Calculated volume per atom, maximum zone-centre phonon frequency without LO shift, minimum optical phonon frequency and formation energy of crystals of space group Pm-3n

In UPET, with PET-OMat-S, the volume per atom, maximum zone-centre phonon frequency without LO shift, minimum optical phonon frequency and formation energy were calculated for 10 crystals of space group Pm-3n, and the table reports the results.

| crystal | volume per atom (Å³) | max. phonon at Γ, no LO shift (cm⁻¹) | min. optical phonon at Γ (cm⁻¹) | formation energy (eV/atom) |
|---|---|---|---|---|
| LiTa3 | 17.2 | 445.5 | 65.5 | 0.3637 |
| AuHg3 | 23.1 | 134.2 | -33.1 | 0.1359 |
| CoMo3 | 14.5 | 289.7 | 125.1 | 0.0602 |
| V3Cu | 13.0 | 297.6 | 142.5 | 0.0413 |
| Ga3Au | 18.8 | 207.1 | -37.7 | -0.0390 |
| Ta3Au | 17.9 | 219.6 | 60.4 | -0.0580 |
| V3Au | 14.5 | 271.1 | 75.9 | -0.0587 |
| Nb3Au | 18.0 | 234.8 | 65.6 | -0.0991 |
| Ti3Ge | 16.1 | 313.2 | 125.1 | -0.4106 |
| V3Si | 13.0 | 337.4 | 161.3 | -0.4664 |

Crystals with a larger volume per atom mostly have a lower minimum optical phonon frequency. The tendency does not hold for Ti3Ge and V3Au. Of the two, Ti3Ge has the larger volume per atom (16.1 Å³ against 14.5 Å³), while its minimum optical phonon frequency is higher: 125.1 cm⁻¹ against 75.9 cm⁻¹.

Down one group of the periodic table, the series V3Au 14.5 Å³, Nb3Au 18.0 Å³, Ta3Au 17.9 Å³ shows a volume per atom that goes up at some steps and down at others. Of the entries, 3 contain vanadium, and their mean volume per atom is 13.5 Å³, compared with 17.9 Å³ for the remaining crystals. Where the table lists a negative phonon frequency, this should be read as an imaginary frequency. It follows that the structure is not stable in this particular form.